This table collects the layer spacing, energy above the bulk and mean nearest-neighbour distance of 10 sheets that contain iodine. Each value was calculated in MACE 0.3.16 with MACE-MPA-0+D3(BJ).

| crystal | form | layer spacing (Å) | energy above the bulk (J/m²) | mean nearest-neighbour distance (Å) |
|---|---|---|---|---|
| PbI2 | 2 layers | 7.0204 | 0.185 | 3.25 |
| BiI3 | 3 layers | 6.8203 | 0.212 | 3.09 |
| CdI2 | 3 layers | 6.7611 | 0.234 | 3.00 |
| TeI | 2 layers | 7.7690 | 0.307 | 2.91 |
| AgI | 3 layers | 6.4388 | 0.266 | 2.90 |
| HgI2 | 2 layers | 6.0457 | 0.196 | 2.85 |
| Sb2SeSI2 | 2 layers | 10.2308 | 0.476 | 2.76 |
| NiI2 | 4 layers | 6.4927 | 0.336 | 2.70 |
| NiICl | 3 layers | 6.2671 | 0.310 | 2.53 |
| Li4I2O | 2 layers | 7.5539 | 0.495 | 2.22 |

With 3.25 Å, the mean nearest-neighbour distance of PbI2 is the largest in the table. That of Li4I2O, 2.22 Å, is the smallest. Crystals with a larger mean nearest-neighbour distance tend to have a lower energy above the bulk. The comparison of CdI2 with HgI2 departs from the trend: the mean nearest-neighbour distance is 3.00 Å for CdI2 and 2.85 Å for HgI2, but the energy above the bulk is 0.234 J/m² and 0.196 J/m², so CdI2 has the higher value.